## Crystals of space group I-4m2: calculated c-axis product of resistivity and mean free path, density of states near the Fermi level, Drude plasma energy and density

I calculated the c-axis product of resistivity and mean free path, density of states near the Fermi level, Drude plasma energy and density of 10 crystals of space group I-4m2 with r2SCAN, using the unnamed plane-wave code, and collect the results in the table below.

```
crystal    c-axis product of resistivity and mean free path (×10⁻¹⁶ Ω m²)  DOS within 0.2 eV of the Fermi level (states/eV per atom)  Drude plasma energy (eV)  density (g/cm³)
TiGa2Ag                                                             7.575                                                       0.66                      4.99             7.54
InAu2Pd                                                             8.152                                                       0.37                      7.51            14.62
HfNiRuSi2                                                           8.964                                                       0.41                      4.71             9.19
AlCuRu2                                                            10.589                                                       0.89                      4.10             9.25
SrCuAgGe2                                                          10.829                                                       0.31                      5.59             6.71
SrCuPdGe2                                                          10.878                                                       0.45                      5.50             6.97
NbVC                                                               16.706                                                       0.82                      3.34             6.68
BaMgSi3                                                            23.513                                                       0.29                      4.31             3.63
BaMgGa3                                                            26.141                                                       0.34                      4.08             5.20
BaMgAl3                                                            33.007                                                       0.34                      3.85             3.20
```

I find the highest density for InAu2Pd (14.62 g/cm³) and the lowest density for BaMgAl3 (3.20 g/cm³). I observe a general tendency for the c-axis product of resistivity and mean free path to be smaller in crystals whose density is higher, with some exceptions. The trend breaks down for AlCuRu2 relative to TiGa2Ag. Its density is higher, at 9.25 g/cm³ against 7.54 g/cm³, but its c-axis product of resistivity and mean free path is larger, at 10.589 ×10⁻¹⁶ Ω m² against 7.575 ×10⁻¹⁶ Ω m². Splitting the table, the 3 crystals that contain magnesium average 4.01 g/cm³ in density, while the others average 8.71 g/cm³. I note that such calculations cannot tell whether each of these crystals can actually be made, and some exist only as hypothetical structures.